## Calculated electron affinity, ionisation energy and minimum direct gap of films that contain indium

The following table gives 6 films that contain indium together with their electron affinity, ionisation energy and minimum direct gap, as obtained from r2SCAN+SOC calculations run in the unnamed plane-wave code. Before these calculations, the structures had been relaxed with another method, PBE.

```
crystal         crystal structure    film  electron affinity (eV)  ionisation energy (eV)  minimum direct gap (eV)
ScInN2(110)                P4/mmm   9.2 Å                   3.650                   3.951                      0.8
AlInSbN(11-20)               P3m1   3.9 Å                   3.557                   5.297                      1.7
In2Te2S(010)                   Cm   4.3 Å                   3.677                   5.606                      2.0
GaInSbP(11-20)                R3m   6.4 Å                   4.674                   5.056                      0.5
InAs(110)             zinc blende  13.1 Å                   4.331                   5.080                      0.7
AlInP2(11-20)                 R3m  12.1 Å                   4.079                   5.683                      2.0
```

The ionisation energy follows the minimum direct gap fairly well here. In most pairs of crystals, the one with the larger minimum direct gap also has the higher ionisation energy. One exception is worth pointing out: ScInN2(110) has a larger minimum direct gap than GaInSbP(11-20) (0.8 eV against 0.5 eV), but its ionisation energy is lower, 3.951 eV compared with 5.056 eV.